## Crystals of space group P3m1 that contain phosphorus: computed densities

We calculate the densities of 17 crystals of space group P3m1 that contain phosphorus with AM05, using SIESTA 5.4.2, and collect the results in the table below. We compute the mean atomic mass from the formula rather than from the simulations.

```
crystal      density (g/cm³)  mean atomic mass (u)
Al2PN                  2.723                 24.74
MgSiP2                 2.196                 28.58
B3SbP2                 4.329                 36.02
MgGeP2                 2.861                 39.72
Al3SbP2                3.121                 44.11
Li3LaAsP               4.015                 44.27
Ga2PN                  4.844                 46.11
AlGa5P6                3.787                 46.79
AlGa2AsP2              3.916                 50.55
GaBSbP                 5.010                 58.32
Ga3SbP2                4.671                 65.48
In2PN                  5.522                 68.66
Ga2SbP                 4.909                 73.05
In3SbP2                5.051                 88.03
Pb3As4P2I4             4.867                114.68
RbAu3PBr               7.666                131.21
Rb2Au6P2IBr            7.376                135.13
```

The density spans from 2.196 g/cm³ for MgSiP2 to 7.666 g/cm³ for RbAu3PBr. In most cases a higher density comes with a higher mean atomic mass. B3SbP2 departs from this tendency. Its density is higher than that of AlGa5P6 (4.329 g/cm³ against 3.787 g/cm³), but its mean atomic mass is lower (36.02 u against 46.79 u). Although AlGa5P6 has the heavier atoms, its density is lower than that of B3SbP2. Each atom in AlGa5P6 occupies 20.5 Å³, compared with 13.8 Å³ in B3SbP2, and this larger volume outweighs the extra mass. In2PN and Pb3As4P2I4 also depart from the tendency. In2PN has the higher density of the two, at 5.522 g/cm³ against 4.867 g/cm³, yet its mean atomic mass of 68.66 u is lower than the 114.68 u of Pb3As4P2I4. Density is mean atomic mass over volume per atom. The atoms of Pb3As4P2I4 are heavier than those of In2PN, but they also take up more room, 39.1 Å³ against 20.6 Å³. This larger volume makes Pb3As4P2I4 the less dense crystal. Going down the group in the series B3SbP2 4.329 g/cm³, Al3SbP2 3.121 g/cm³, Ga3SbP2 4.671 g/cm³, In3SbP2 5.051 g/cm³, we see no steady trend in the density.